This report covers 11 crystals that contain silicon. Their elastic constant C33 and Young's modulus were obtained from SevenNet-l3i5 calculations carried out in SevenNet and are given in the following table. Do not count the mean atomic mass among the results. You can work it out from the formula.

```
crystal    structure  C33 (GPa)  mean atomic mass (u)  Young's modulus (GPa)
LiAlSi        P4/nmm       56.9                 20.67                   41.3
SiO2          P3_121       86.9                 20.03                   84.9
CoNiRuSi6       I4mm      195.3                 43.02                   89.3
TiSiC2        P6_3mc      239.7                 24.99                  151.4
HfTiNiSi2      I-4m2      246.4                 68.24                   84.7
HfSi4C5          I-4      261.1                 35.09                  235.9
TiCd2SiO6     P4/mmm      275.0                 39.68                  216.5
CoPtSi      P6_3/mmc      323.1                 94.03                  152.4
Si4SnC5          R3m      416.2                 29.11                  283.6
Si7GeC8         P3m1      447.2                 22.83                  312.8
Si3N4         P6_3/m      499.2                 20.04                  294.6
```

A rough rule holds in this set. A higher Young's modulus tends to come with a higher elastic constant C33. Treat it as a tendency only. Here is a case that breaks the rule. CoNiRuSi6 has a Young's modulus of 89.3 GPa, HfTiNiSi2 one of 84.7 GPa. So the Young's modulus is higher for CoNiRuSi6. Its elastic constant C33 is 195.3 GPa, though, and that is lower than 246.4 GPa for HfTiNiSi2. Start with the extremes. Si3N4 has the highest elastic constant C33 in the table, at 499.2 GPa. LiAlSi has the lowest, at 56.9 GPa.